## Germanium-doped crystals and their calculated distance to the site's neighbours and change in volume per atom

The table below lists the distance to the site's neighbours and change in volume per atom of 19 germanium-doped crystals. All values were calculated with SevenNet-l3i5 in SevenNet 0.13.0.

| crystal | crystal structure | defect | mean distance to neighbours (Å) | change in volume (%) |
|---|---|---|---|---|
| TiSiN2O | Cc | Ge-doped, cell of 30 atoms | 1.82 | 1.598 |
| ScAlGa2N4 | P-42m | Ge-doped, cell of 32 atoms | 1.91 | 0.727 |
| CaAs2O6 | P-31m | Ge-doped, cell of 27 atoms | 1.92 | 0.505 |
| Al2CuO4 | spinel | Ge-doped, cell of 28 atoms | 1.94 | 1.675 |
| AlGaO3 | R3c | Ge-doped, cell of 40 atoms | 1.95 | 0.312 |
| CdSnO3 | Pnma | Ge-doped, cell of 40 atoms | 1.98 | -1.835 |
| Al2O3 | R-3c | Ge-doped, cell of 40 atoms | 2.03 | 1.786 |
| AlIn3N4 | P3m1 | Ge-doped, cell of 32 atoms | 2.04 | 0.833 |
| Cu2ZnSnS4 | I-4 | Ge-doped, cell of 32 atoms | 2.30 | -1.685 |
| Zr3Si3N8 | R3 | Ge-doped, cell of 28 atoms | 2.38 | 2.933 |
| TiC | rock salt | Ge-doped, cell of 54 atoms | 2.41 | 2.110 |
| TiTa2C3 | C2/m | Ge-doped, −0.75% biaxial strain in the (11-20) plane, cell of 24 atoms | 2.44 | 2.418 |
| Ga3As2P | Cm | Ge-doped, cell of 24 atoms | 2.46 | 0.309 |
| Ga4SbAsP2 | Amm2 | Ge-doped, cell of 32 atoms | 2.47 | 0.176 |
| ZnCdAs4 | F222 | Ge-doped, cell of 24 atoms | 2.54 | 0.233 |
| ZnS | zinc blende | Ge-doped, cell of 32 atoms | 2.56 | 1.838 |
| AlGa2InSb4 | Pmm2 | Ge-doped, cell of 32 atoms | 2.59 | -1.581 |
| Ga3Sb2As | Imm2 | Ge-doped, cell of 30 atoms | 2.67 | 0.724 |
| AlInSbAs | R3m | Ge-doped, cell of 28 atoms | 2.67 | 0.295 |

Although the distance to the site's neighbours of Ge-doped ZnS (2.56 Å) is close to that of Ge-doped AlGa2InSb4 (2.59 Å), the two differ clearly in change in volume per atom, with 1.838 % and -1.581 %. We find no clear connection between the distance to the site's neighbours and the change in volume per atom for these crystals. The 6 crystals that contain oxygen have a mean distance to the site's neighbours of 1.94 Å, compared with 2.42 Å for the remaining crystals.